Here I collect 8 point defects in crystals that contain molybdenum and give their outward shift of the neighbours and maximum gap near the Fermi level, each calculated with LDA using CP2K 2026.2.

| crystal | crystal structure | defect | mean outward shift of neighbours (Å) | max. gap near the Fermi level (eV) |
|---|---|---|---|---|
| Mo2TeSe2S | P3m1 | Mo-on-Se antisite (site 1 of 2), cell of 24 atoms | -0.14 | 0.22 |
| Mo2TeSe3 | P3m1 | Se-on-Mo antisite (next to 6 Se), cell of 24 atoms | 0.10 | 0.26 |
| MoTe2 | P6_3/mmc | Mo-on-Te antisite, −2% biaxial strain in the (0001) plane, cell of 24 atoms | -0.15 | 0.28 |
| MoSeS | P-6m2 | Se-on-Mo antisite (next to 6 S), +0.8% biaxial strain in the (0001) plane, cell of 24 atoms | 0.09 | 0.30 |
| Mo4Te2Se5S | Pm | S-on-Te antisite (site 1 of 2), cell of 24 atoms | -0.05 | 0.55 |
| MoTeSe | P-6m2 | Se-on-Te antisite, cell of 24 atoms | -0.04 | 0.58 |
| MoTe4Br | – | Te vacancy (site 1 of 4), sheet, cell of 35 atoms | -0.23 | 0.69 |
| Mo4Se7S | Pm | S-on-Se antisite (site 4 of 7), cell of 24 atoms | -0.03 | 0.74 |

In this table I see no clear relation between the maximum gap near the Fermi level and the outward shift of the neighbours.